**Electron affinity, band gap and surface energy for a set of films that contain aluminium**

Below are electron affinity, band gap and surface energy for 10 films that contain aluminium, as obtained from calculations with r2SCAN in GPAW 26.7.0.

| crystal | crystal structure | film | electron affinity (eV) | band gap (eV) | surface energy (J/m²) |
|---|---|---|---|---|---|
| AlInTl2Se4(100) | I-42m | 8.0 Å | 4.793 | 1.343 | 0.19 |
| AlGa2Sb2As(11-20) | P3m1 | 6.4 Å | 4.704 | 0.410 | 0.62 |
| Al5SbAs3P(010) | Cm | 8.1 Å | 4.100 | 1.498 | 0.80 |
| Al2B3As5(100) | C2 | 8.2 Å | 3.904 | 0.875 | 1.52 |
| AlGaInAs3(010) | Imm2 | 4.1 Å | 3.743 | 1.721 | 0.57 |
| Al4GaAs5(010) | Cm | 4.0 Å | 3.619 | 2.244 | 0.66 |
| Al4PN3(11-20) | P3m1 | 8.2 Å | 3.157 | 1.445 | 0.99 |
| AlB2N3(010) | Cc | 8.0 Å | 2.472 | 2.989 | 2.40 |
| YAlO3(11-20) | R-3c | 10.6 Å | 2.035 | 4.760 | 1.51 |
| MgAl2C2(10-11) | P-3m1 | 10.5 Å | 1.748 | 1.896 | 1.59 |

- The data show a tendency for band gap to decrease as electron affinity increases: entries with a larger electron affinity mostly have a smaller band gap.
- The tendency does not hold for AlGaInAs3(010) compared with Al4PN3(11-20). With electron affinity values of 3.743 eV and 3.157 eV, their band gaps are 1.721 eV and 1.445 eV, so the band gap of AlGaInAs3(010) is larger.
- A second exception is AlB2N3(010) against MgAl2C2(10-11): the electron affinity of AlB2N3(010) is larger (2.472 eV against 1.748 eV), yet its band gap is larger (2.989 eV against 1.896 eV).
- Averaged over the 5 entries that contain arsenic, the band gap is 1.350 eV, compared with 2.487 eV for the rest.